**Crystals of space group P4/mmm: calculated longitudinal speed of sound, minimum direct gap and density**

This table collects calculated longitudinal speed of sound, minimum direct gap and density for 11 crystals of space group P4/mmm, obtained with PBE in VASP 6.6.1.

| crystal | longitudinal speed of sound (km/s) | minimum direct gap (eV) | density (g/cm³) |
|---|---|---|---|
| BaHfAl2O6 | 6.9 | 2.5 | 7.3 |
| CaTiTeO2 | 5.8 | 0.8 | 4.5 |
| NaCuO | 5.2 | 1.4 | 3.9 |
| NaLiTa2O6 | 7.2 | 2.4 | 6.5 |
| K2ClF | 4.2 | 5.0 | 2.0 |
| ScAlN2 | 10.3 | 0.7 | 4.1 |
| TiAl2PbO6 | 7.1 | 0.9 | 6.5 |
| SrHfAl2O6 | 7.4 | 2.7 | 6.8 |
| Zr2SnPbO6 | 6.1 | 2.1 | 6.9 |
| Ba2TaAlO6 | 6.4 | 1.4 | 7.2 |
| CaZrSO2 | 7.3 | 2.6 | 3.7 |

The table shows no clear relation between the density and the longitudinal speed of sound. The values of longitudinal speed of sound span from 10.3 km/s for ScAlN2 down to 4.2 km/s for K2ClF.